We calculate the band gaps of 15 crystals of space group Cm with HSE06@PBE, running GPAW 26.7.0, and collect the results in this table. Before these calculations, we relax all crystal structures with PBEsol. The calculations do not produce the mean atomic mass. We compute it from the formula. Calculations of this kind cannot tell whether every crystal here can be made. Some of them exist only on paper.

| crystal | mean atomic mass (u) | band gap (eV) |
|---|---|---|
| SrCaH4C2Cl2O6 | 20 | 5.27 |
| ZrSiN2O | 33 | 4.31 |
| Rb2IBrO6 | 47 | 4.07 |
| WSnO5 | 55 | 4.03 |
| Na3TaNb2O9 | 39 | 4.01 |
| GeB12C2 | 15 | 3.31 |
| AlGa5As3P3 | 58 | 1.87 |
| Zn5PbSe4S2 | 76 | 1.66 |
| Al3In3As4P2 | 66 | 1.65 |
| Zn3HgSe4 | 89 | 1.48 |
| AlGaSe3 | 67 | 1.36 |
| CdGe2SnN4 | 54 | 0.89 |
| AlGaIn3As5 | 82 | 0.85 |
| RbGeI2Br | 98 | 0.74 |
| LiAsSe2 | 60 | 0.71 |

LiAsSe2 shows the smallest band gap (0.71 eV), while SrCaH4C2Cl2O6 shows the largest (5.27 eV). A higher mean atomic mass generally goes with a smaller band gap in this table. Zn3HgSe4 breaks the pattern relative to LiAsSe2. Its mean atomic mass is higher (89 u against 60 u), while its band gap is larger (1.48 eV against 0.71 eV). WSnO5 and CdGe2SnN4 have nearly the same mean atomic mass (55 u and 54 u) but clearly different band gaps (4.03 eV and 0.89 eV). The 5 crystals that contain oxygen have a mean band gap of 4.34 eV. The others average 1.45 eV.